# Survey of bulk modulus, volume per atom and elastic constant C13 across crystals that contain aluminium

The 7 crystals that contain aluminium considered here were each calculated with PET-OMAD-S, using UPET, and their bulk modulus, volume per atom and elastic constant C13 are collected in the table.

```
crystal,bulk modulus (GPa),volume per atom (Å³),C13 (GPa)
TiAlPt2 (P4mm),166.5,15.471,126.4
Ti2NbAl10W3 (P4mm),138.6,15.243,89.6
Al2NiCu (R3m),118.9,13.032,81.8
LiAlC (P6_3/mmc),74.0,11.800,25.4
Al7In (P4/mmm),72.6,17.358,60.6
AlInAs2 (P-4m2),60.2,25.409,47.2
CaAl2 (I4/mmm),44.1,21.788,41.1
```

Of all entries, TiAlPt2 has the highest elastic constant C13 and LiAlC the lowest elastic constant C13, at 126.4 GPa and 25.4 GPa respectively. On the whole, a higher elastic constant C13 is accompanied by a higher bulk modulus. AlInAs2 and LiAlC go against this tendency. AlInAs2 has the higher elastic constant C13 of the two (47.2 GPa against 25.4 GPa). Yet its bulk modulus is lower: 60.2 GPa against 74.0 GPa.